# Calculated elastic constant C12, lattice parameter a and shear modulus for crystals of space group I-4m2 that contain phosphorus

So what we're looking at is elastic constant C12, lattice parameter a and shear modulus for 10 crystals of space group I-4m2 that contain phosphorus, all calculated with LDA in VASP.

| crystal | C12 (GPa) | a (Å) | shear modulus (GPa) |
|---|---|---|---|
| In5SbAs2P2 | 29.9 | 4.2748 | 27.9 |
| Ga3AsP2 | 30.0 | 3.8658 | 52.2 |
| Al3As2P | 33.5 | 3.9465 | 42.8 |
| In3As2P | 30.6 | 4.2253 | 29.5 |
| Ga5SbAs2P2 | 26.6 | 3.9720 | 45.4 |
| Ga3As2P | 28.4 | 3.9196 | 48.7 |
| Al2InP3 | 38.2 | 3.9404 | 41.8 |
| Al5SbAs2P2 | 32.3 | 4.0038 | 40.0 |
| GaIn2P3 | 33.0 | 4.0129 | 38.8 |
| In3AsP2 | 31.2 | 4.1734 | 31.8 |

Among these crystals, Ga3AsP2 has the highest shear modulus, 52.2 GPa, while In5SbAs2P2 has the lowest, 27.9 GPa. There's a tendency here in the other direction. Where the lattice parameter a is larger, the shear modulus is usually lower. Not every crystal fits, though. Ga5SbAs2P2 has a lattice parameter a of 3.9720 Å against 3.9404 Å for Al2InP3, but its shear modulus, at 45.4 GPa, is higher than the 41.8 GPa of Al2InP3. Take Al5SbAs2P2 40.0 GPa, Ga5SbAs2P2 45.4 GPa, In5SbAs2P2 27.9 GPa. Only one element changes, down the group, and the shear modulus shows no steady rise or fall.